The following table gives the mean nearest-neighbour distance and surface energy for 18 films with (001) faces that contain copper. Every entry is the result of an EAM calculation performed with LAMMPS 22 Jul 2025.

```
crystal        crystal structure    film  mean nearest-neighbour distance (Å)  surface energy (J/m²)
Ni2Cu3(001)                 C2/m   7.9 Å                               2.4857                    2.9
Co2NiCu2(001)               Immm  12.4 Å                               2.4902                    2.3
Co2Cu3(001)                 Immm   6.3 Å                               2.5000                    2.3
Al2Cu3(001)                 C2/m   8.5 Å                               2.5095                    1.6
NiCu4(001)                  C2/m   5.4 Å                               2.5123                    2.3
NiCu5(001)                  P2/m   6.2 Å                               2.5198                    1.5
CoCu2(001)                I4/mmm  16.5 Å                               2.5264                    1.5
Cu3Au2(001)                 C2/m   5.6 Å                               2.5299                    1.5
Cu6Ag(001)                  C2/m  11.5 Å                               2.5413                    1.7
Cu(001)                      fcc   8.9 Å                               2.5512                    1.3
TiCu2(001)                  Cmcm   6.5 Å                               2.5643                    1.6
Cu5Au(001)                  P2/m   6.4 Å                               2.5675                    1.3
Al5Cu(001)                  P2/m  13.3 Å                               2.6381                    0.9
Al4Cu(001)                  I4/m   7.9 Å                               2.6423                    1.1
Ti2AlCu(001)              P2_1/m  15.0 Å                               2.6566                    1.6
Al2CuAg2(001)               C2/m   9.3 Å                               2.7473                    1.2
Ti3Al2Cu(001)               P2/m   6.8 Å                               2.7578                    1.1
Zr2Cu(001)                I4/mmm  11.0 Å                               2.7941                    1.3
```

There is a tendency, though not a strict one, for the surface energy to decrease as the mean nearest-neighbour distance increases. A counterexample: Ti2AlCu(001) (mean nearest-neighbour distance 2.6566 Å, surface energy 1.6 J/m²) and Cu(001) (mean nearest-neighbour distance 2.5512 Å, surface energy 1.3 J/m²). The mean nearest-neighbour distance of Ti2AlCu(001) is larger, yet its surface energy is higher. Likewise, Zr2Cu(001) has a larger mean nearest-neighbour distance than Al5Cu(001), at 2.7941 Å against 2.6381 Å, while its surface energy of 1.3 J/m² is nonetheless higher than the value of 0.9 J/m² for Al5Cu(001). The mean nearest-neighbour distance ranges from 2.4857 Å for Ni2Cu3(001) to 2.7941 Å for Zr2Cu(001).